Below are the minimum optical phonon frequency and density of 16 crystals of space group Fm-3m that contain tin. The calculations used PBEsol as implemented in VASP.

\begin{tabular}{lrr}
\hline
crystal & min. optical phonon at Γ (cm⁻¹) & density (g/cm³) \\
\hline
ZrSnPb2O6 & -171.43 & 8.63 \\
Ni3Sn & 165.79 & 9.80 \\
Rb2SnF6 & -39.96 & 4.02 \\
Sr2SnPbO6 & -207.05 & 6.95 \\
ZrGe2SnO6 & -262.52 & 5.65 \\
YSn3 & 76.25 & 6.94 \\
TaAlSn2O6 & -119.06 & 7.61 \\
K2SnF6 & -71.80 & 3.40 \\
TaInSn2O6 & -200.76 & 7.69 \\
SnF3 & -36.35 & 3.56 \\
K2SnI6 & -32.54 & 4.29 \\
Ba2SnPbO6 & -130.25 & 7.78 \\
LaTaSn2O6 & -232.08 & 6.92 \\
BaTi2SnO6 & -174.11 & 6.06 \\
K2SnBr6 & -34.00 & 3.85 \\
Sr2TiSnO6 & -138.14 & 5.76 \\
\hline
\end{tabular}

Sorting the rows by density leaves the minimum optical phonon frequency without any recognisable pattern. Similar densities do not guarantee similar minimum optical phonon frequencies: YSn3 has 6.94 g/cm³ and 76.25 cm⁻¹, LaTaSn2O6 has 6.92 g/cm³ and -232.08 cm⁻¹. A negative frequency in the table stands for an imaginary frequency. It means that the structure is not stable in this form.